Calculated elastic constant C11, bulk modulus and density for crystals of space group P-3m1

I ran CHGNet 0.3.0 calculations in the chgnet package for 10 crystals of space group P-3m1. The table gives their elastic constant C11, bulk modulus and density. The mean atomic mass column comes straight from the formula, not from any calculation.

| crystal | C11 (GPa) | mean atomic mass (u) | bulk modulus (GPa) | density (g/cm³) |
|---|---|---|---|---|
| MgBe2N2 | 305.19 | 14.07 | 178 | 3.02 |
| LiCrS2 | 107.87 | 30.76 | 61 | 3.18 |
| Sr2MnPbO6 | 95.95 | 53.34 | 52 | 5.78 |
| MgBe2P2 | 62.57 | 20.86 | 16 | 2.40 |
| BaCd2P2 | 54.31 | 84.82 | 34 | 5.34 |
| K2SnF6 | 35.92 | 34.54 | 20 | 3.41 |
| Rb2SnF6 | 33.85 | 44.85 | 19 | 4.02 |
| Tl2SnF6 | 32.25 | 71.27 | 20 | 6.34 |
| Cs2SnF6 | 31.31 | 55.39 | 20 | 4.36 |
| BaCd2Sb2 | 24.54 | 121.13 | 15 | 5.97 |

MgBe2N2 has the highest elastic constant C11 in the table, at 305.19 GPa. BaCd2Sb2 has the lowest, at 24.54 GPa. Crystals with a higher bulk modulus mostly have a higher elastic constant C11 as well. It is a tendency, not a strict rule. Compare Tl2SnF6 with MgBe2P2. Tl2SnF6 has the higher bulk modulus of the two, 20 GPa against 16 GPa. Its elastic constant C11 is still lower, 32.25 GPa against 62.57 GPa. Another exception is Cs2SnF6 compared with Rb2SnF6. Cs2SnF6 has the higher bulk modulus, at 20 GPa against 19 GPa. Its elastic constant C11 is nonetheless lower, at 31.31 GPa against 33.85 GPa for Rb2SnF6. Only one element changes along K2SnF6 35.92 GPa, Rb2SnF6 33.85 GPa, Cs2SnF6 31.31 GPa, going down a group. The elastic constant C11 falls at each step.